Work function and density of states near the Fermi level of films with (11-20) faces: calculated values

The table lists the work function and density of states near the Fermi level of 15 films with (11-20) faces, as calculated with PBE in SIESTA 5.4.2. The structures used here had been relaxed beforehand with PBEsol.

```
crystal          crystal structure                    film  work function (eV)  DOS within 0.2 eV of the Fermi level (states/eV per atom)
MgAl2Si2(11-20)                  –  8 Å, Al at the surface               4.064                                                      0.120
ZrWN2(11-20)                 P-6m2                   5.5 Å               2.795                                                      0.215
Hf2CN(11-20)                  R-3m                   8.0 Å               2.902                                                      0.256
HfTaC2(11-20)                 R-3m                   9.6 Å               3.439                                                      0.360
Ni2AsP(11-20)                P-6m2                   5.2 Å               4.706                                                      0.405
Al4CuPt(11-20)                R-3m                   6.2 Å               4.306                                                      0.418
BaSi2(11-20)                P6/mmm                   4.1 Å               2.804                                                      0.480
ZrNbCN(11-20)                 P3m1                   9.4 Å               2.959                                                      0.489
Ta2AlC(11-20)                 R-3m                   6.2 Å               3.346                                                      0.506
NiPdBi2(11-20)               P-3m1                   8.4 Å               4.173                                                      0.592
Al4CuRu(11-20)                R-3m                   4.1 Å               4.088                                                      0.731
TiMoC(11-20)                  P3m1                   6.0 Å               3.032                                                      0.864
Ta2C(11-20)                   R-3m                   6.2 Å               3.434                                                      0.873
TaNbP2(11-20)                P-6m2                   4.9 Å               4.191                                                      0.955
FeNi(11-20)                   R-3m                   6.2 Å               3.795                                                      1.020
```

For FeNi(11-20) a density of states near the Fermi level of 1.020 states/eV per atom was obtained, the highest in the set, and for MgAl2Si2(11-20) one of 0.120 states/eV per atom, the lowest. No clear relation between the work function and the density of states near the Fermi level is seen in this table.